**Formation energies of crystals of space group I4/mmm that contain oxygen**

Below are formation energies of 15 crystals of space group I4/mmm that contain oxygen. None of the values is measured. They were computed in VASP with PBEsol. The formula determines the mean atomic mass. No calculation was involved.

| crystal | mean atomic mass (u) | formation energy (eV/atom) |
|---|---|---|
| Mg3Zn2O5 | 28 | -2.2481 |
| Ca2CrCl2O2 | 34 | -2.2939 |
| SrCa5Nb2O8 | 38 | -2.5045 |
| Zr2GeO6 | 39 | -2.6564 |
| Ca2In2O5 | 43 | -1.7800 |
| Y2GeO4 | 45 | -2.3412 |
| Y2PdO4 | 50 | -2.6867 |
| Nb5SbO6 | 57 | -1.8601 |
| NbSb5O6 | 66 | -0.9154 |
| Ba4CoCuHg2O8 | 75 | -1.6866 |
| Ba3Au2O6 | 82 | -1.5013 |
| Sn5Se4O | 93 | -0.4584 |
| PdPb3O4 | 99 | -0.8199 |
| Zn4Bi2O | 99 | -0.0987 |
| Pb8Sb4H2O | 144 | -0.0036 |

At the top of the formation energy range is Pb8Sb4H2O, with -0.0036 eV/atom. At the bottom is Y2PdO4, with -2.6867 eV/atom. The mean atomic mass and the formation energy tend to rise together. Crystals with a higher mean atomic mass mostly have a higher formation energy. The trend fails for Y2PdO4 and Mg3Zn2O5. By mean atomic mass, Y2PdO4 is ahead: 50 u against 28 u. By formation energy, the result is lower for Y2PdO4: -2.6867 eV/atom against -2.2481 eV/atom.